### Mean nearest-neighbour distance, electronic permittivity and static permittivity for a set of crystals that contain germanium

The table lists the mean nearest-neighbour distance, electronic permittivity and static permittivity of 6 crystals that contain germanium, calculated with r2SCAN in the unnamed code.

| crystal | mean nearest-neighbour distance (Å) | electronic relative permittivity | static relative permittivity |
|---|---|---|---|
| Si9Ge3N16 (P1) | 1.7381 | 4.2 | 8.02 |
| Mg4Si2GeSnN8 (P1) | 1.8636 | 4.6 | 8.87 |
| Si4GeC5 (I-4) | 1.8933 | 6.8 | 9.99 |
| HfTiGe2O8 (Immm) | 1.9216 | 4.8 | 33.10 |
| Ge3SnO8 (C2) | 1.7634 | 2.9 | 5.74 |
| HfGeO4 (C2/m) | 1.8344 | 3.7 | 14.73 |

As a rule, the crystals with the higher static permittivity are also those whose mean nearest-neighbour distance is larger. One counterexample is Si9Ge3N16, whose static permittivity of 8.02 is higher than that of Ge3SnO8 (5.74), although its mean nearest-neighbour distance, 1.7381 Å, is smaller than the 1.7634 Å of Ge3SnO8.